What follows is a set of 16 crystals of space group C2/m, with the density and volume per atom of each worked out by calculation with PBEsol in VASP.

| crystal | density (g/cm³) | volume per atom (Å³) |
|---|---|---|
| Al2GaTe3 | 5.710 | 24.547 |
| Hf8Si7Ge | 10.249 | 17.185 |
| Ti2NiS4 | 4.386 | 15.287 |
| W4Mo3 | 15.591 | 15.568 |
| Na2CdSnSe4 | 5.168 | 23.818 |
| Y4SiO8 | 4.858 | 13.454 |
| AlInS3 | 3.852 | 20.518 |
| FeH4Cl2O2 | 2.553 | 11.765 |
| Sr2ZnTeO6 | 6.133 | 12.568 |
| TaAsP | 9.494 | 16.723 |
| K4CuAgP2 | 3.066 | 26.384 |
| TaPO | 6.637 | 19.009 |
| Fe3Ni2 | 8.680 | 10.901 |
| YNbO4 | 4.509 | 15.089 |
| Li2LaAlO4 | 4.009 | 12.622 |
| ZnCuS2 | 4.966 | 16.137 |

In this table, the density does not rise or fall in any consistent way with the volume per atom. Density follows directly from two numbers: the mean atomic mass and the volume per atom. Dividing the first, in u, by the second, in Å³, and multiplying by 1.6605 gives the density in g/cm³. Averaged over the 6 crystals that contain oxygen, the volume per atom is 14.085 Å³. For the others, it is 18.707 Å³. A similar volume per atom need not mean a similar density. Ti2NiS4 and W4Mo3 are all but level on volume per atom, at 15.287 Å³ and 15.568 Å³, but their density comes to 4.386 g/cm³ and 15.591 g/cm³ respectively. K4CuAgP2 has the largest volume per atom in the table, 26.384 Å³, and Fe3Ni2 the smallest volume per atom, 10.901 Å³.